Defect formation energy, outward shift of the neighbours and maximum shift of a host atom for tellurium vacancies

This table holds calculated defect formation energy, outward shift of the neighbours and maximum shift of a host atom for 7 tellurium vacancies. The method is SevenNet-0+D3(BJ), and the program is SevenNet 0.13.0.

| crystal | crystal structure | defect | defect formation energy (eV) | mean outward shift of neighbours (Å) | max. shift of a host atom (Å) |
|---|---|---|---|---|---|
| InSbTe2Se | R3m | Te vacancy (next to 3 In), cell of 34 atoms | 0.742 | 0.21 | 0.2 |
| Bi3SbTe4Se2 | – | Te vacancy (next to 1 Bi and 2 Sb), sheet, cell of 19 atoms | 1.013 | 0.01 | 0.2 |
| BiSbTe2Se | R3m | Te vacancy (site 2 of 4), cell of 29 atoms | 1.270 | 0.08 | 0.2 |
| WMoTeS3 | P3m1 | Te vacancy, cell of 23 atoms | 1.476 | −0.02 | 0.1 |
| InTe | P-6m2 | Te vacancy (site 1 of 2), cell of 31 atoms | 1.648 | −0.50 | 0.5 |
| Al2Te3 | R3 | Te vacancy (site 3 of 4), cell of 29 atoms | 1.731 | −0.62 | 0.6 |
| GaInTeSe | P3m1 | Te vacancy (next to 3 Ga), cell of 31 atoms | 1.833 | −0.35 | 0.4 |

As outward shift of the neighbours rises, maximum shift of a host atom mostly falls. Against this tendency, the outward shift of the neighbours of the Te vacancy in InSbTe2Se exceeds that of the Te vacancy in WMoTeS3 (0.21 Å against −0.02 Å), while its maximum shift of a host atom is larger: 0.2 Å against 0.1 Å. The defects are neutral. Their energies are for atoms exchanged with the pure elements.